Computed density and mean nearest-neighbour distance for a set of crystals of space group R3 that contain oxygen

The following table collects density and mean nearest-neighbour distance for 12 crystals of space group R3 that contain oxygen. These are calculated values, obtained with MACE-MPA-0 using MACE 0.3.16. The column with the mean atomic mass is not calculated. Its values follow from the formula of each crystal.

```
crystal,density (g/cm³),mean nearest-neighbour distance (Å),mean atomic mass (u)
LaLuSc2O6,5.68,2.1515,50.0
NaHf2BiO6,8.27,2.1225,68.5
Y2GaTlO6,6.70,2.1060,54.8
Mg2HfSnO6,6.24,2.0564,44.2
LuGa3O6,7.36,1.9741,48.0
ScTi2FeO6,4.38,1.9663,29.3
Li7SbO6,3.29,1.9537,19.0
BaCo2SbAsO8,4.97,1.9423,44.6
Cd2SiGeO6,6.21,1.9125,42.2
GaFeSbAsO6,5.07,1.9115,41.8
Al3GaO6,4.54,1.8840,24.7
Cu2SiGeO6,5.54,1.8639,32.4
```

Among the crystals in the table, LaLuSc2O6 has the largest mean nearest-neighbour distance (2.1515 Å), and Cu2SiGeO6 has the smallest mean nearest-neighbour distance (1.8639 Å). Crystals with a higher mean atomic mass tend to have a larger mean nearest-neighbour distance as well. We should not read too much into this tendency. For Cd2SiGeO6 the mean atomic mass is 42.2 u and for ScTi2FeO6 it is 29.3 u, so Cd2SiGeO6 has the higher mean atomic mass. Its mean nearest-neighbour distance, however, is smaller, at 1.9125 Å against 1.9663 Å.